# Calculated band gap and c-axis phonon-limited electron mobility at 300 K for crystals of space group P4_2/mnm

Below you'll find the band gap and c-axis phonon-limited electron mobility at 300 K of 7 crystals of space group P4_2/mnm. Everything was calculated in VASP 6.6.1 at the r2SCAN level. The mobility also draws on other calculations: HSE06 bands from VASP, and GGA electron–phonon couplings from Quantum ESPRESSO.

| crystal | band gap (eV) | c-axis phonon-limited electron mobility at 300 K (cm²/(V s)) |
|---|---|---|
| ZnO | 1.20 | 412.0 |
| GaN | 2.30 | 1656.5 |
| AlN | 4.53 | 1099.2 |
| BeO | 8.05 | 478.9 |
| MgO | 4.17 | 307.4 |
| AlP | 2.16 | 404.3 |
| AlAs | 1.78 | 543.0 |

GaN has the highest c-axis phonon-limited electron mobility at 300 K here, 1656.5 cm²/(V s). At the other end is MgO, with 307.4 cm²/(V s). If you try to line up band gap against c-axis phonon-limited electron mobility at 300 K here, no pattern really shows up. Take the 3 crystals that contain oxygen: mean c-axis phonon-limited electron mobility at 300 K 399.4 cm²/(V s). The others: mean c-axis phonon-limited electron mobility at 300 K 925.8 cm²/(V s).